### Table of longitudinal speed of sound, band gap and elastic constant C13, crystals of space group P6_3/mmc

For 7 crystals of space group P6_3/mmc, longitudinal speed of sound, band gap and elastic constant C13 were calculated with LDA, using SIESTA. The results are tabulated below.

```
crystal  longitudinal speed of sound (km/s)  band gap (eV)  C13 (GPa)
NaAuSe                                  3.0           0.00         23
Sn                                      3.7           0.00         23
Na3As                                   4.4           0.18          6
Ge                                      5.0           0.00         27
LiTaO2                                  5.9           1.93         49
NaTaO2                                  6.1           1.50         69
GaCuO2                                  6.2           1.17        114
```

Of all entries, GaCuO2 shows the highest longitudinal speed of sound (6.2 km/s) and NaAuSe the lowest (3.0 km/s). A higher longitudinal speed of sound generally goes with a higher elastic constant C13, though not in every case. Na3As and NaAuSe go against this tendency. Na3As has the higher longitudinal speed of sound (4.4 km/s against 3.0 km/s), yet its elastic constant C13 is lower: 6 GPa against 23 GPa. Mean longitudinal speed of sound: 6.1 km/s for the 3 crystals that contain oxygen, 4.0 km/s for the rest.